Here we collect 15 films that contain copper and their density of states near the Fermi level, mean nearest-neighbour distance and work function. Every value was calculated with r2SCAN, using the unnamed code.

```
crystal	crystal structure	film	DOS within 0.2 eV of the Fermi level (states/eV per atom)	mean nearest-neighbour distance (Å)	work function (eV)
NiCu2(010)	Immm	10.6 Å	0.7	2.464	4.771
AlCuAg(100)	Imm2	7.6 Å	0.2	2.549	4.164
Cu2AgSn(100)	–	9 Å, Sn at the surface	0.3	2.653	4.530
Ni2Cu5(100)	C2/m	8.2 Å	0.6	2.441	4.602
ThCu2(11-20)	P6/mmm	10.8 Å	0.8	2.657	3.687
CuSn4(010)	Ccce	6.0 Å	0.5	2.727	3.906
Cu3Ge(10-11)	P6_3/mmc	12.2 Å	0.3	2.489	4.508
Sc3AlCu2(101)	P4/mmm	9.2 Å	1.0	2.743	3.591
Al2InNi3Cu3(110)	–	12 Å, In at the surface	0.4	2.431	4.373
ZnCu(11-20)	R-3m	6.6 Å	0.4	2.506	4.281
SrCu2N2(110)	P2/m	10.0 Å	0.6	1.995	3.504
ScCu2N2Cl(11-20)	P-6m2	6.3 Å	0.7	1.997	4.694
AlCu(100)	–	9 Å, Al at the surface	0.3	2.451	4.044
Cu2Ag2SnSb(001)	–	13 Å, Sb at the surface	0.3	2.708	4.789
NiCu5(100)	C2/m	12.2 Å	0.5	2.486	4.885
```

Of all crystals in the table, Sc3AlCu2(101) has the largest mean nearest-neighbour distance (2.743 Å) and SrCu2N2(110) the smallest mean nearest-neighbour distance (1.995 Å). In this table the work function and the mean nearest-neighbour distance do not seem to be related in any clear way.